**Summary of effective electron mass, band gap and formation energy for crystals that contain scandium**

The following table summarises effective electron mass, band gap and formation energy for 12 crystals that contain scandium. The values were computed in Quantum ESPRESSO 7.5 at the PBE level.

| crystal | structure | electron mass (mₑ) | band gap (eV) | formation energy (eV/atom) |
|---|---|---|---|---|
| Sc2GaIn3N6 | Cm | 0.112 | 0.68 | −0.429 |
| ScInN2 | Imma | 0.131 | 0.57 | −0.758 |
| YSc2AlN4 | P4mm | 0.239 | 0.44 | −1.501 |
| Sc3InN4 | P-6m2 | 0.249 | 1.22 | −1.298 |
| Sc5Al2N7 | C2/m | 0.298 | 0.30 | −1.642 |
| ScTaSn2O6 | Pmm2 | 0.366 | 1.69 | −2.289 |
| LiScAg2Cl6 | Fm-3m | 0.367 | 1.65 | −1.212 |
| LuScGe2O7 | C2 | 0.465 | 4.01 | −2.565 |
| Sc4Al2GaInO12 | R3 | 0.500 | 3.73 | −2.880 |
| ScGaBi2O6 | R3 | 0.625 | 3.05 | −1.909 |
| ScGaSi2O7 | C2 | 0.626 | 4.01 | −2.715 |
| Sc4InB2N7 | Cm | 0.666 | 0.90 | −0.966 |

A higher formation energy mostly goes with a smaller band gap. An exception is seen for Sc4InB2N7 and Sc5Al2N7: Sc4InB2N7 has the higher formation energy of the two (−0.966 eV/atom against −1.642 eV/atom), yet its band gap is larger (0.90 eV against 0.30 eV). A mean band gap of 3.30 eV is obtained for the 5 crystals that contain oxygen, compared with 0.82 eV for the rest.

Band gaps from PBE usually fall below the measured values. Whether each of these crystals can actually be made is not established by such calculations, and some exist only on paper.